Results for point defects in crystals that contain antimony: density of states near the Fermi level and defect formation energy

The table lists the density of states near the Fermi level and defect formation energy of 11 point defects in crystals that contain antimony, calculated with r2SCAN in GPAW 26.7.0.

```
crystal     crystal structure                                      defect  DOS within 0.4 eV of the Fermi level (states/eV per atom)  defect formation energy (eV)
TiSb2                  I4/mcm           Ti interstitial, cell of 25 atoms                                                      0.525                          2.86
GaIn2Sb3                 P3m1  In vacancy (site 2 of 2), cell of 23 atoms                                                      0.380                          2.74
LiMgSb           half-Heusler                Sb vacancy, cell of 23 atoms                                                      0.160                          2.67
Ga2InBi2Sb               P3m1                Sb vacancy, cell of 23 atoms                                                      0.214                          2.51
Cu3SbS4                 I-42m          Cu-on-S antisite, cell of 32 atoms                                                      0.264                          2.08
AlIn2SbP2               P-3m1                Al vacancy, cell of 23 atoms                                                      0.361                          1.91
BaPtSb                  P-6m2           Sb interstitial, cell of 25 atoms                                                      0.381                          1.64
PtSb2                    Pa-3         Sb-on-Pt antisite, cell of 24 atoms                                                      0.241                          1.54
Ga6Bi5Sb                 Pmm2  Ga vacancy (site 4 of 4), cell of 23 atoms                                                      0.337                          1.39
GeSb2Te4                 R-3m                Sb vacancy, cell of 27 atoms                                                      0.457                          0.42
Li3Sb              Cu3Au type         Li-on-Sb antisite, cell of 32 atoms                                                      0.240                         -1.66
```

The defect formation energy ranges from -1.66 eV for the Li-on-Sb antisite in Li3Sb to 2.86 eV for the Ti interstitial in TiSb2. The table shows no clear relation between defect formation energy and density of states near the Fermi level. All defects are taken as neutral. Their energies are given for atoms exchanged with the pure elements.